**Crystals of two elements: bulk modulus and Young's modulus**

We calculated bulk modulus and Young's modulus for 12 crystals of two elements with r2SCAN, using GPAW. The table gives the results. The mean atomic mass column follows directly from each formula and was not calculated.

```
crystal     structure  bulk modulus (GPa)  Young's modulus (GPa)  mean atomic mass (u)
AuPt        CsCl type              199.69                  84.24                   196
RbAu        CsCl type               16.08                  23.14                   141
HgSe           P3_221               18.04                  29.07                   140
TaAs        rock salt              166.12                 153.63                   128
SnTe        CsCl type               41.00                  24.50                   123
Nb3Ag           Fm-3m              169.46                  96.56                    97
GeSn        NiAs type               59.12                  56.11                    96
LiAg7           Fm-3m               91.70                  88.83                    95
LiPd7           Fm-3m              161.73                 131.10                    94
Cu7W            Fm-3m              174.60                 153.24                    79
Mg2Pd    antifluorite               62.89                  56.17                    52
Li2S         P6_3/mmc               39.51                  61.83                    15
```

The highest bulk modulus is found for AuPt and the lowest bulk modulus for RbAu, at 199.69 GPa and 16.08 GPa. Where the bulk modulus is higher, the Young's modulus is mostly higher as well.

One exception is AuPt compared with TaAs: its bulk modulus is higher (199.69 GPa against 166.12 GPa), but its Young's modulus is lower (84.24 GPa against 153.63 GPa). The bulk modulus is higher for GeSn (59.12 GPa) than for Li2S (39.51 GPa), but the Young's modulus is lower for GeSn (56.11 GPa) than for Li2S (61.83 GPa), so this pair is another exception.